For 8 crystals of space group I-42m that contain oxygen, the table gives the effective hole mass, lattice parameter a and density. The values come from calculations with PBEsol, carried out in SIESTA.

| crystal | hole mass (mₑ) | a (Å) | density (g/cm³) |
|---|---|---|---|
| KScHf2O6 | 1.19 | 5.5122 | 7.15 |
| KLaHf2O6 | 1.24 | 5.6914 | 7.78 |
| HfTi3O8 | 1.32 | 4.8377 | 6.21 |
| KHf2BiO6 | 1.49 | 5.6844 | 8.66 |
| Zr2HfSiO8 | 1.98 | 4.9461 | 6.78 |
| Zr2GeSnO8 | 2.03 | 5.0213 | 6.29 |
| K2CaSiO4 | 2.39 | 6.5798 | 2.74 |
| Na2CaSiO4 | 3.44 | 5.7889 | 2.94 |

At 3.44 mₑ, the effective hole mass of Na2CaSiO4 is the largest in the table. At the other end stands KScHf2O6, with 1.19 mₑ. As a rule, a larger effective hole mass goes with a lower density, though the rule need not hold for every pair. One exception is KHf2BiO6. Its effective hole mass of 1.49 mₑ exceeds the 1.19 mₑ of KScHf2O6, but its density (8.66 g/cm³) is higher than that of KScHf2O6 (7.15 g/cm³). The tendency also fails for Zr2HfSiO8 and HfTi3O8. The effective hole mass is larger for Zr2HfSiO8 (1.98 mₑ) than for HfTi3O8 (1.32 mₑ). The density, by contrast, is higher for Zr2HfSiO8 (6.78 g/cm³) than for HfTi3O8 (6.21 g/cm³). For the 5 crystals that contain hafnium, the mean effective hole mass is 1.44 mₑ. It is 2.62 mₑ for all other crystals.